This table holds calculated ionisation energy, electron affinity and band gap of 13 films with (100) faces. Method: HSE06, program: VASP 6.6.1. Atomic positions and cells were first relaxed with PBE.

| crystal | crystal structure | film | ionisation energy (eV) | electron affinity (eV) | band gap (eV) |
|---|---|---|---|---|---|
| K2PdAs2(100) | Cmcm | 13.2 Å | 3.214 | 2.2 | 1.1 |
| SnPbSe2(100) | P4/nmm | 8.7 Å | 4.798 | 3.4 | 1.4 |
| Ga3Sb2As(100) | Imm2 | 8.6 Å | 5.068 | 3.7 | 1.4 |
| Sn2SeS(100) | Pmn2_1 | 4.1 Å | 5.340 | 3.9 | 1.5 |
| AlGa2SbAs2(100) | I-4m2 | 8.4 Å | 5.208 | 3.7 | 1.5 |
| In3AsP2(100) | I-4m2 | 8.5 Å | 5.494 | 3.8 | 1.7 |
| BaZrS3(100) | Pnma | 10.8 Å | 6.342 | 4.5 | 1.8 |
| Si2Ge(100) | I-4m2 | 7.9 Å, H-capped | 5.096 | 3.2 | 1.9 |
| Si2GeN4(100) | P2_1/m | 13.5 Å | 7.513 | 5.4 | 2.1 |
| Al2InAs2P(100) | Imm2 | 4.1 Å | 6.006 | 3.4 | 2.6 |
| SrBiBrO2(100) | Cmcm | 5.9 Å | 7.120 | 3.5 | 3.6 |
| SnSiO4(100) | I-4 | 5.3 Å | 8.981 | 4.8 | 4.2 |
| SrZrO3(100) | Pnma | 5.9 Å | 6.042 | 1.5 | 4.5 |

The band gap and the ionisation energy tend to rise together: a larger band gap mostly comes with a higher ionisation energy. An exception: SrZrO3(100) has a larger band gap than Si2GeN4(100) (4.5 eV against 2.1 eV), while its ionisation energy is lower (6.042 eV against 7.513 eV). Si2Ge(100) is also an exception. Its band gap is larger than that of Sn2SeS(100) (1.9 eV against 1.5 eV), yet its ionisation energy is lower (5.096 eV against 5.340 eV). The 3 crystals that contain oxygen have a mean ionisation energy of 7.381 eV, the others one of 5.408 eV.